### Calculated phonon-limited resistivity at 300 K and shear modulus for crystals of space group P-6m2 that contain carbon

Below are 15 crystals of space group P-6m2 that contain carbon. For each, the table gives phonon-limited resistivity at 300 K and shear modulus as calculated with PBEsol in the unnamed code.

```
crystal	resistivity from phonons at 300 K (μΩ cm)	shear modulus (GPa)
Ti4InSnC2	16.5	104.78
ZrTaAlC	34.8	109.56
NbVC2	23.8	109.74
NbMoSiC	38.3	110.36
Ti4AlInC2	11.7	112.80
TaAlMoC	20.9	130.67
TiTa2CN2	32.5	183.10
TaNb4C2N3	28.2	192.45
Nb4MoC2N3	25.2	203.07
TaNb2CN2	17.7	206.41
Ta2NbCN2	19.9	217.76
V2W3C5	42.1	220.36
TaW2C3	24.0	237.70
TaMo2CN2	14.8	245.86
TaW2CN2	15.3	252.01
```

No clear trend connects shear modulus with phonon-limited resistivity at 300 K for these crystals. V2W3C5 has the highest phonon-limited resistivity at 300 K in the table, 42.1 μΩ cm. Ti4AlInC2 has the lowest phonon-limited resistivity at 300 K, 11.7 μΩ cm.